### Maximum shift of a host atom and gap between filled and empty levels of point defects in crystals that contain titanium

We list 9 point defects in crystals that contain titanium in the table below. Each row shows the maximum shift of a host atom and gap between filled and empty levels of one crystal. These values were computed with LDA in the unnamed plane-wave code.

```json
[
  {"crystal": "TiSnS4", "crystal structure": "I-4", "defect": "Sn vacancy, cell of 29 atoms", "max. shift of a host atom (Å)": 1.24, "gap between filled and empty levels (eV)": 0.660},
  {"crystal": "BaSrTiSnO6", "crystal structure": "Pmm2", "defect": "Ti interstitial, cell of 31 atoms", "max. shift of a host atom (Å)": 0.86, "gap between filled and empty levels (eV)": 0.039},
  {"crystal": "BaTiO3", "crystal structure": "Amm2", "defect": "O interstitial, +2.4% biaxial strain in the (001) plane, cell of 31 atoms", "max. shift of a host atom (Å)": 0.63, "gap between filled and empty levels (eV)": 1.962},
  {"crystal": "Ba2ZrTiO6", "crystal structure": "P4mm", "defect": "Ti vacancy, cell of 39 atoms", "max. shift of a host atom (Å)": 0.29, "gap between filled and empty levels (eV)": 0.000},
  {"crystal": "Zr2HfTiO8", "crystal structure": "I-4", "defect": "Ti vacancy, cell of 47 atoms", "max. shift of a host atom (Å)": 0.29, "gap between filled and empty levels (eV)": 0.000},
  {"crystal": "TiO2", "crystal structure": "P4_2/mnm", "defect": "H interstitial, cell of 25 atoms", "max. shift of a host atom (Å)": 0.27, "gap between filled and empty levels (eV)": 0.000},
  {"crystal": "Ba3TiO5", "crystal structure": "I4/mcm", "defect": "O vacancy (6-fold site), cell of 35 atoms", "max. shift of a host atom (Å)": 0.23, "gap between filled and empty levels (eV)": 0.802},
  {"crystal": "Hf3Ti3N4O6", "crystal structure": "Amm2", "defect": "O vacancy (next to 4 Ti), cell of 47 atoms", "max. shift of a host atom (Å)": 0.14, "gap between filled and empty levels (eV)": 0.096},
  {"crystal": "ZrTi3O8", "crystal structure": "Cmmm", "defect": "Zr-on-Ti antisite (site 1 of 2), cell of 48 atoms", "max. shift of a host atom (Å)": 0.13, "gap between filled and empty levels (eV)": 2.042}
]
```

Knowing the gap between filled and empty levels of a crystal here says little about its maximum shift of a host atom.